# Crystals of space group R-3m: volume per atom and formation energy

The volume per atom and formation energy in this table were calculated for 13 crystals of space group R-3m with PET-MAD-S 1.6. The calculations were run in UPET.

| crystal | volume per atom (Å³) | formation energy (eV/atom) |
|---|---|---|
| ZnPb3Se4 | 26.54 | -0.614 |
| HfSnH4 | 11.03 | 0.061 |
| Sc3GaN4 | 10.78 | -1.713 |
| Hf2Ti2CN3 | 10.83 | -1.742 |
| LiAgH2 | 9.46 | -0.024 |
| HfV3N4 | 9.42 | -1.338 |
| CsNaCl2 | 30.68 | -2.126 |
| Na3Ag2Cl5 | 21.89 | -1.522 |
| MgAl4 | 17.03 | 0.029 |
| HfTiC2 | 11.37 | -1.069 |
| AuSn | 23.13 | -0.045 |
| MgGa2As2 | 21.19 | -0.422 |
| GeSb2Te4 | 29.92 | 0.033 |

For the crystals listed, the formation energy and the volume per atom appear to be unrelated in any clear way. For the 3 crystals in the table that contain nitrogen, the mean formation energy comes to -1.598 eV/atom. The remaining crystals have a mean of -0.570 eV/atom.